### Crystals of two elements: calculated density and volume per atom

The values in the table were obtained from BLYP+D4 calculations in VASP 6.6.1 and cover the density and volume per atom of 10 crystals of two elements. The mean atomic mass in the table was not a result of the calculations but followed from the formula of each crystal.

| crystal | structure | mean atomic mass (u) | density (g/cm³) | volume per atom (Å³) |
|---|---|---|---|---|
| Re2C | P6_3/mmc | 128.1 | 18.0 | 11.8 |
| HfSi2 | Cmcm | 78.2 | 7.9 | 16.5 |
| NbP | I4_1md | 61.9 | 6.4 | 16.1 |
| SnTe | rock salt | 123.2 | 6.3 | 32.7 |
| FeO | rock salt | 35.9 | 6.0 | 9.9 |
| AlSn | WC type | 72.8 | 4.8 | 25.0 |
| GaP | wurtzite | 50.3 | 4.1 | 20.2 |
| TiO2 | I4_1/amd | 26.6 | 3.8 | 11.6 |
| ScAl3 | Cu3Au type | 31.5 | 3.1 | 16.6 |
| MgSi | P4/mmm | 26.2 | 2.5 | 17.3 |

The density ranged from 2.5 g/cm³ for MgSi to 18.0 g/cm³ for Re2C, so these two crystals had the lowest and the highest density in the set. The mean atomic mass and the density mostly rose together: crystals with a higher mean atomic mass generally showed a higher density. Comparing SnTe with HfSi2 went against the tendency: the mean atomic mass of SnTe was higher (123.2 u against 78.2 u), yet its density was lower (6.3 g/cm³ against 7.9 g/cm³). Since density is mean atomic mass over volume per atom, the larger volume per atom of SnTe (32.7 Å³, compared with 16.5 Å³ for HfSi2) made it the less dense of the two despite its heavier atoms.